Results for crystals that contain oxygen: band gap, density and volume per atom

The band gap, density and volume per atom in this table rest on calculations with PBEsol in GPAW 26.7.0 and cover 7 crystals that contain oxygen. The calculations leave open whether all of these crystals can be made, and some of them exist only on paper.

| crystal | band gap (eV) | density (g/cm³) | volume per atom (Å³) |
|---|---|---|---|
| Nb2WMoO8 (Pmmm) | 0.00 | 7.3 | 11.249 |
| WGe4SnO8 (P2/m) | 0.00 | 6.3 | 13.513 |
| Ba3PbO4 (Amm2) | 1.69 | 7.0 | 20.287 |
| La2YAlO6 (P4/mmm) | 1.72 | 6.2 | 13.207 |
| NaO (P-62m) | 1.89 | 2.6 | 12.325 |
| KTi2BiO6 (Pmm2) | 2.60 | 5.8 | 12.558 |
| ZnAl4CdO8 (F-43m) | 3.17 | 4.9 | 10.078 |

In most pairs of crystals, the one with the larger band gap has the lower density. Compared with WGe4SnO8, Ba3PbO4 has a larger band gap (1.69 eV against 0.00 eV) and still a density that is higher (7.0 g/cm³ against 6.3 g/cm³).